## Data brief on crystals that contain oxygen: effective hole mass, minimum direct gap and volume per atom

I ran r2SCAN+rVV10 calculations in VASP 6.6.1 on 7 crystals that contain oxygen, and the table below collects their effective hole mass, minimum direct gap and volume per atom.

```
crystal           hole mass (mₑ)  minimum direct gap (eV)  volume per atom (Å³)
MgSn5O6 (P4mm)              1.33                     1.59                 17.30
CdPbO2 (P4mm)               0.96                     1.88                 17.11
TiO2 (fluorite)             0.56                     2.17                  9.18
GeO (P4/nmm)                1.34                     2.19                 13.59
Y3BiSe2O4 (Amm2)            0.64                     2.57                 17.60
RuO4 (P-43n)                3.46                     2.58                 14.12
Ge2OF2 (C2/m)               0.87                     3.63                 15.47
```

- The largest volume per atom in the table belongs to Y3BiSe2O4, at 17.60 Å³, and the smallest to TiO2, at 9.18 Å³.
- In this table, the volume per atom and the minimum direct gap show no clear relation.
- The volume per atom hardly differs between MgSn5O6 (17.30 Å³) and Y3BiSe2O4 (17.60 Å³), while the minimum direct gap does, at 1.59 eV against 2.57 eV.